**Computed formation energy, band gap and lattice parameter a for crystals of space group P3**

This memo covers 6 crystals of space group P3. Their formation energy, band gap and lattice parameter a come from LDA calculations run in VASP and are given in the table that follows.

```
crystal	formation energy (eV/atom)	band gap (eV)	a (Å)
Ta3VCr2C6	0.07	0.0	5.0315
Ta2Nb3VN6	-1.51	0.0	5.1192
CsRb3WSeO6	-1.85	2.3	6.3896
Cs2Rb2WSeO6	-1.86	2.1	6.4043
Cs3RbWSeO6	-1.87	2.2	6.4781
Hf3Ru3BiAs2	-0.56	0.0	6.6776
```

The formation energy spans a range from -1.87 eV/atom for Cs3RbWSeO6 up to 0.07 eV/atom for Ta3VCr2C6. In most rows, a higher formation energy is paired with a smaller band gap. Treat this as a tendency, not a rule. CsRb3WSeO6 and Cs2Rb2WSeO6 go against this tendency. The formation energy of CsRb3WSeO6 (-1.85 eV/atom) is higher than that of Cs2Rb2WSeO6 (-1.86 eV/atom), yet its band gap (2.3 eV) is larger than the band gap of Cs2Rb2WSeO6 (2.1 eV).

Band gaps calculated with LDA are usually smaller than measured ones.